The effective electron mass, static permittivity, elastic constant C12 and refractive index of crystals of space group I4/mmm

Calculations with PBEsol in VASP 6.6.1 provided the effective electron mass, static permittivity, elastic constant C12 and refractive index of 6 crystals of space group I4/mmm, which are listed in the table below.

```
crystal      electron mass (mₑ)  static relative permittivity  C12 (GPa)  long-wavelength refractive index
K2Na3Cl5                   0.42                           8.4      19.88                              1.58
K6SeS2                     0.34                           6.2      14.35                              1.80
Cs2SnBr4Cl2                0.40                           6.8       4.69                              1.84
Na6SeS2                    0.26                           7.0      17.12                              1.92
SrC2                       0.46                           9.8      32.32                              1.93
CaC2                       0.43                          10.0      31.67                              2.05
```

Crystals with a higher elastic constant C12 tend to have a higher static permittivity as well. K6SeS2 and Cs2SnBr4Cl2 run against this tendency. K6SeS2 has the higher elastic constant C12 of the two (14.35 GPa and 4.69 GPa), while its static permittivity is lower (6.2 and 6.8). The elastic constant C12 ranges from 4.69 GPa for Cs2SnBr4Cl2 to 32.32 GPa for SrC2.